## Calculated electron affinity and surface energy of films with (11-20) faces that contain phosphorus

The following data cover 7 films with (11-20) faces that contain phosphorus. For each crystal they give the electron affinity and surface energy, calculated with PBE in GPAW.

```
crystal          crystal structure   film  electron affinity (eV)  surface energy (J/m²)
K2Pb2SbP(11-20)               P3m1  4.4 Å                    2.74                    0.3
Al2PN(11-20)                   R3m  3.4 Å                    3.24                    0.4
In2AsP(11-20)                  R3m  4.3 Å                    3.57                    0.4
BaCd2P2(11-20)               P-3m1  4.5 Å                    2.92                    0.5
In3AsP2(11-20)                P3m1  6.4 Å                    4.46                    0.6
CaCd2P2(11-20)               P-3m1  8.6 Å                    3.64                    0.7
Al2GaP3(11-20)                P3m1  5.8 Å                    5.06                    0.9
```

Across the table, the electron affinity is largest for Al2GaP3(11-20) and smallest for K2Pb2SbP(11-20). The two values are 5.06 eV and 2.74 eV. Where the surface energy is higher, the electron affinity is usually larger as well. BaCd2P2(11-20) runs against this tendency when compared with In2AsP(11-20). Its surface energy is higher, with 0.5 J/m² as opposed to 0.4 J/m². Its electron affinity, however, is smaller, with 2.92 eV as opposed to 3.57 eV.